For 9 crystals of three elements, the transverse speed of sound and mean nearest-neighbour distance were calculated with bond-order, using LAMMPS, and are collected in the table.

| crystal | structure | transverse speed of sound (km/s) | mean nearest-neighbour distance (Å) |
|---|---|---|---|
| ZnCd7Te8 | P3m1 | 1.695 | 2.75 |
| Cd2TeSe | R3m | 1.737 | 2.66 |
| ZnCd4Te5 | Imm2 | 1.742 | 2.73 |
| Cd2TeSe | P3m1 | 1.751 | 2.66 |
| ZnCd3Te4 | P-43m | 1.756 | 2.71 |
| Cd2TeSe | Pmn2_1 | 1.769 | 2.66 |
| Cd2TeSe | P-4m2 | 1.792 | 2.68 |
| Zn3CdTe4 | P-43m | 1.845 | 2.64 |
| Zn5CdTe6 | P31m | 1.911 | 2.62 |

The highest transverse speed of sound in the table is found for Zn5CdTe6 (1.911 km/s), the lowest for ZnCd7Te8 (1.695 km/s). Where the mean nearest-neighbour distance is larger, the transverse speed of sound is usually lower. One exception is given by ZnCd3Te4 and Cd2TeSe (R3m), with values of mean nearest-neighbour distance of 2.71 Å and 2.66 Å and values of transverse speed of sound of 1.756 km/s and 1.737 km/s. Here the crystal with the larger mean nearest-neighbour distance, ZnCd3Te4, has the higher transverse speed of sound.